For 12 crystals of three elements, the elastic constant C33, electron–phonon coupling constant and minimum optical phonon frequency were calculated with PBEsol using the unnamed code. The results are tabulated below.

```
crystal,structure,C33 (GPa),electron–phonon coupling λ,min. optical phonon at Γ (cm⁻¹)
VMoN2,P312,853.5,0.834,184
TiMo2N,P4/nmm,509.3,0.659,102
VMo2N3,R32,851.3,0.499,254
Ta2Al3Ir,P6_3/mmc,359.9,0.477,55
TiAlW2,P4/mmm,370.4,0.395,130
TiMoN2,P312,804.6,0.391,153
Nb2AlN,P6_3/mmc,352.9,0.315,86
In2Cu2Au,P3m1,232.0,0.309,61
AlCu2Pt,I-4m2,234.2,0.270,112
MgNbPt2,P4/mmm,245.9,0.232,92
Al3CoAg,P3m1,250.1,0.142,147
Cu2AgPt,I-4m2,225.1,0.128,134
```

VMoN2 came out with the largest electron–phonon coupling constant (0.834), while Cu2AgPt had the smallest electron–phonon coupling constant (0.128). Crystals with a larger electron–phonon coupling constant mostly had a higher elastic constant C33 as well. Against this tendency, the elastic constant C33 of In2Cu2Au (232.0 GPa) was lower than that of Al3CoAg (250.1 GPa), even though In2Cu2Au had the larger electron–phonon coupling constant (0.309 against 0.142). TiAlW2 and TiMoN2 had nearly the same electron–phonon coupling constant (0.395 and 0.391) but clearly different values of elastic constant C33 (370.4 GPa and 804.6 GPa). Averaged over the 4 crystals that contain molybdenum, the electron–phonon coupling constant was 0.596, against 0.283 for the rest.